Crystals of three elements: calculated elastic constant C12 and mean nearest-neighbour distance

Using UPET 0.3.1 with PET-MAD-S 1.6, I obtained elastic constant C12 and mean nearest-neighbour distance for 7 crystals of three elements. These are listed in the table.

\begin{tabular}{lrr}
\hline
crystal & C12 (GPa) & mean nearest-neighbour distance (Å) \\
\hline
Nb3Mo2N5 (R-3m) & 229 & 2.1711 \\
ScInO3 (P6\_3/mmc) & 173 & 2.0834 \\
Zr3Si3N8 (R3) & 108 & 1.8030 \\
NaMoSe3 (cubic perovskite) & 67 & 2.7003 \\
MgHgS2 (P4/mmm) & 48 & 2.6909 \\
LiIn2Bi (Heusler) & 33 & 3.2584 \\
KBr2Cl (P4/mmm) & 10 & 2.6963 \\
\hline
\end{tabular}

Crystals with a higher elastic constant C12 mostly have a smaller mean nearest-neighbour distance. This does not hold for Nb3Mo2N5 and Zr3Si3N8. Although Nb3Mo2N5 has the higher elastic constant C12 (229 GPa against 108 GPa), its mean nearest-neighbour distance of 2.1711 Å is larger than that of Zr3Si3N8, 1.8030 Å. Of all the crystals, LiIn2Bi has the largest mean nearest-neighbour distance, at 3.2584 Å, and Zr3Si3N8 has the smallest, at 1.8030 Å.